### Crystals of space group P4/mmm that contain cobalt compared by longitudinal speed of sound and maximum zone-centre phonon frequency without LO shift

The table below lists the longitudinal speed of sound and maximum zone-centre phonon frequency without LO shift of 15 crystals of space group P4/mmm that contain cobalt, all calculated with PET-OMat-S in UPET 0.3.1.

| crystal | longitudinal speed of sound (km/s) | max. phonon at Γ, no LO shift (cm⁻¹) |
|---|---|---|
| Ti2Al5Co | 7.246 | 385.4 |
| CoMoSi2 | 6.528 | 404.2 |
| BeFeCo2 | 6.310 | 420.2 |
| MnFe2Co | 6.106 | 266.5 |
| Ti4Co4NiRu | 6.011 | 335.5 |
| TaCo2Rh | 5.715 | 245.8 |
| Co2NiRu | 5.662 | 234.9 |
| TaAl2Co | 5.567 | 384.8 |
| TaCo2Ru | 5.551 | 231.6 |
| FeCo2Pd | 5.370 | 245.8 |
| TaCo2Ag | 5.138 | 248.1 |
| Ga2Co | 4.930 | 231.3 |
| MnFeCo6 | 4.801 | 276.5 |
| La2In8Co | 3.603 | 166.7 |
| In4CoPd | 3.578 | 178.1 |

If you sort the crystals by longitudinal speed of sound, the maximum zone-centre phonon frequency without LO shift generally climbs along with it, if not at every single step. Co2NiRu goes against this: its longitudinal speed of sound is higher than that of MnFeCo6 (5.662 km/s against 4.801 km/s), yet its maximum zone-centre phonon frequency without LO shift is lower (234.9 cm⁻¹ against 276.5 cm⁻¹). Comparing MnFe2Co with TaAl2Co gives a further exception. Although MnFe2Co has the higher longitudinal speed of sound of the two (6.106 km/s versus 5.567 km/s), its maximum zone-centre phonon frequency without LO shift is lower: 266.5 cm⁻¹ for MnFe2Co and 384.8 cm⁻¹ for TaAl2Co.